# Crystals of space group P-62m: maximum atomic spin moment and volume per atom

The table holds calculated maximum atomic spin moment and volume per atom. It covers 6 crystals of space group P-62m. The calculations used LDA in VASP 6.6.1. Mean atomic mass comes from the chemical formula alone, not from the calculations.

```
crystal      max. spin moment of an atom (μB)  mean atomic mass (u)  volume per atom (Å³)
MnPdGe                                   3.11                 78.00                13.722
Mn3Pd3SiGe2                              3.04                 73.05                13.671
MnPdSi                                   2.91                 63.15                13.171
MnNiP                                    1.98                 48.20                10.625
TmAgGe                                   1.38                116.48                19.192
CrNiAs                                   1.19                 61.87                11.932
```

The largest volume per atom belongs to TmAgGe, at 19.192 Å³. The smallest volume per atom belongs to MnNiP, at 10.625 Å³. The order by mean atomic mass and the order by volume per atom are identical. The mean volume per atom is 15.528 Å³ for the 3 crystals that contain germanium, and 11.909 Å³ for the rest.

LDA usually gives volumes slightly smaller than measured. Densities are therefore slightly too high.